**Table of gap between filled and empty levels and defect formation energy for oxygen interstitials**

For 13 oxygen interstitials, I calculated the gap between filled and empty levels and defect formation energy with PBEsol in the unnamed code. The results are in the table below.

| crystal | crystal structure | defect | gap between filled and empty levels (eV) | defect formation energy (eV) |
|---|---|---|---|---|
| Eu3Sb5O12 | I-43m | O interstitial, cell of 41 atoms | 0.00 | -0.70 |
| MgTiTa2O8 | P2 | O interstitial, cell of 25 atoms | 2.56 | 1.71 |
| NaV3O8 | P2_1/m | O interstitial, cell of 49 atoms | 1.34 | 0.71 |
| ZnO | P4_2/mnm | O interstitial, +3% biaxial strain in the (001) plane, cell of 33 atoms | 0.80 | 1.17 |
| AlIn3N4 | P-43m | O interstitial, cell of 33 atoms | 0.23 | 0.49 |
| Zn2Cd2HgS5 | R3m | O interstitial, cell of 31 atoms | 0.53 | 0.00 |
| CsKAg4IBrCl4 | Pm | O interstitial, cell of 25 atoms | 1.45 | 0.81 |
| TiPtGe | R3m | O interstitial, −0.5% biaxial strain in the (111) plane, cell of 25 atoms | 0.62 | -0.37 |
| MgZnO2 | R3m | O interstitial, cell of 29 atoms | 1.78 | 1.42 |
| LiAlO2 | P4_12_12 | O interstitial, cell of 33 atoms | 3.88 | 1.52 |
| SiGe3O8 | C2 | O interstitial, cell of 25 atoms | 2.83 | 1.74 |
| Al2In5P7 | R3m | O interstitial, cell of 43 atoms | 1.07 | -2.43 |
| HfTiO4 | Pmc2_1 | O interstitial, cell of 25 atoms | 2.82 | 0.57 |

The largest gap between filled and empty levels belongs to the O interstitial in LiAlO2 (3.88 eV), and the smallest gap between filled and empty levels to the O interstitial in Eu3Sb5O12 (0.00 eV). Crystals with a higher defect formation energy tend, on the whole, to have a larger gap between filled and empty levels as well. An exception can be seen in the O interstitial in AlIn3N4, whose defect formation energy (0.49 eV) is higher than that of the O interstitial in Al2In5P7 (-2.43 eV), while its gap between filled and empty levels (0.23 eV) is smaller than that of the O interstitial in Al2In5P7 (1.07 eV). The mean gap between filled and empty levels is 2.00 eV for the 8 crystals that contain oxygen, against 0.78 eV for the rest.

The defect energies are for neutral defects, with atoms exchanged with the pure elements.